Point defects in crystals that contain silver: defect formation energy and maximum shift of a host atom

The defect formation energy and maximum shift of a host atom given here for 12 point defects in crystals that contain silver are calculated values, obtained with PBE in Quantum ESPRESSO.

```
crystal     crystal structure                                       defect  defect formation energy (eV)  max. shift of a host atom (Å)
AgAuTe4                  P2/c          Ag-on-Au antisite, cell of 24 atoms                           0.3                           0.05
CaAg                     Cmcm                 Ag vacancy, cell of 23 atoms                           0.1                           0.06
KAgMo2C2                P-6m2                  C vacancy, cell of 23 atoms                           0.9                           0.08
AgBr                rock salt                 Ag vacancy, cell of 31 atoms                           0.3                           0.11
Na5Ag3O4               I4/mmm  Na vacancy (10-fold site), cell of 23 atoms                           1.9                           0.11
Cs2AgSbCl6              Fm-3m                 Cs vacancy, cell of 29 atoms                           4.0                           0.13
AlAgRhRu                F-43m          Al-on-Ru antisite, cell of 32 atoms                          -1.5                           0.15
Sr2AgAuP2               P-6m2           P-on-Au antisite, cell of 24 atoms                           1.3                           0.16
In2Ag                  I4/mcm                 In vacancy, cell of 23 atoms                           0.6                           0.16
InAgO2                   R-3m                 In vacancy, cell of 27 atoms                           6.9                           0.28
Ag                        fcc            Ag interstitial, cell of 28 atoms                           4.3                           0.41
LiTa2AgO6                  R3   Ta vacancy (site 2 of 2), cell of 39 atoms                          13.2                           1.19
```

A general tendency is observed for the defect formation energy and the maximum shift of a host atom to rise together. One departure is seen for the C vacancy in KAgMo2C2, whose defect formation energy of 0.9 eV is higher than the -1.5 eV of the Al-on-Ru antisite in AlAgRhRu, while its maximum shift of a host atom of 0.08 Å is smaller than the 0.15 Å of the Al-on-Ru antisite in AlAgRhRu. The mean maximum shift of a host atom is 0.53 Å among the 3 crystals that contain oxygen and 0.15 Å among the others. Among the crystals listed, the Ta vacancy in LiTa2AgO6 has the largest maximum shift of a host atom, at 1.19 Å, and the Ag-on-Au antisite in AgAuTe4 the smallest, at 0.05 Å.

Neutral defects are assumed throughout, and their energies are referred to the pure elements, with which atoms are exchanged.